**Computed formation energy and density of states near the Fermi level for crystals that contain tantalum**

The formation energy and density of states near the Fermi level of the 17 crystals that contain tantalum in the following table are calculated values, obtained with PBEsol as implemented in GPAW.

```
crystal	formation energy (eV/atom)	DOS within 0.2 eV of the Fermi level (states/eV per atom)
Sr2TiTaO6 (P4/mmm)	-3.125	0.204
CaTaO3 (cubic perovskite)	-2.831	0.227
BaTaNb2O6 (Cm)	-2.347	0.323
TaFeO4 (Cmmm)	-2.122	0.254
Ti2TaWN4 (P3m1)	-1.285	0.402
TiTa2NbC4 (C2/m)	-0.761	0.322
ZrTaAlC (P-3m1)	-0.632	0.329
Ta2VC3 (I4/mmm)	-0.579	0.393
TiTaRu2 (P4/mmm)	-0.521	0.778
HfTaSi2 (Pmmn)	-0.423	0.415
ZrTaV2Si4 (Pmmm)	-0.358	0.622
TaRuN2 (P-6m2)	-0.198	0.888
Ta3Mo (P2/m)	-0.057	1.046
TaNb (P2_1/m)	-0.005	1.340
Ta5Nb (P2/m)	0.002	1.315
TaNbAs2 (P3m1)	0.117	1.179
TaAg3 (Cu3Au type)	0.616	1.790
```

Among the entries, TaAg3 has the highest density of states near the Fermi level at 1.790 states/eV per atom, while Sr2TiTaO6 has the lowest, at 0.204 states/eV per atom. The density of states near the Fermi level and the formation energy tend to rise together: where the density of states near the Fermi level is higher, the formation energy is mostly higher too. The tendency does not hold for every pair. Ti2TaWN4 has the higher density of states near the Fermi level (0.402 states/eV per atom against 0.329 states/eV per atom for ZrTaAlC), yet its formation energy of −1.285 eV/atom is lower than that of ZrTaAlC, at −0.632 eV/atom. The comparison of TaNb with TaNbAs2 yields an exception too, because the density of states near the Fermi level of TaNb is higher (1.340 states/eV per atom against 1.179 states/eV per atom) and yet its formation energy is lower, −0.005 eV/atom as opposed to 0.117 eV/atom for TaNbAs2. BaTaNb2O6 and TiTa2NbC4 have nearly the same density of states near the Fermi level, 0.323 states/eV per atom and 0.322 states/eV per atom, but clearly different values of the formation energy, −2.347 eV/atom and −0.761 eV/atom.